### Crystals of two elements compared by elastic constant C44 and bulk modulus

Below are the elastic constant C44 and bulk modulus of 8 crystals of two elements. The values are results of WC calculations carried out with SIESTA 5.4.2.

```
crystal	C44 (GPa)	bulk modulus (GPa)
SiC (P6_3mc)	160.1	218.6
HfN (WC type)	96.3	256.1
MgO (zinc blende)	76.0	112.3
ZnO (P4_2/mnm)	37.8	134.8
ScS (rock salt)	36.7	115.1
SrSe2 (I4/mcm)	25.9	47.5
Ga2Pt (antifluorite)	21.2	118.2
HgSe2 (Pa-3)	18.2	65.4
```

A higher bulk modulus usually goes together with a higher elastic constant C44 in this table. This does not hold for Ga2Pt and MgO: Ga2Pt has the higher bulk modulus of the two, 118.2 GPa compared with 112.3 GPa, while its elastic constant C44 of 21.2 GPa is lower than the 76.0 GPa of MgO. The highest elastic constant C44 in the table is that of SiC, 160.1 GPa, and the lowest is that of HgSe2, 18.2 GPa.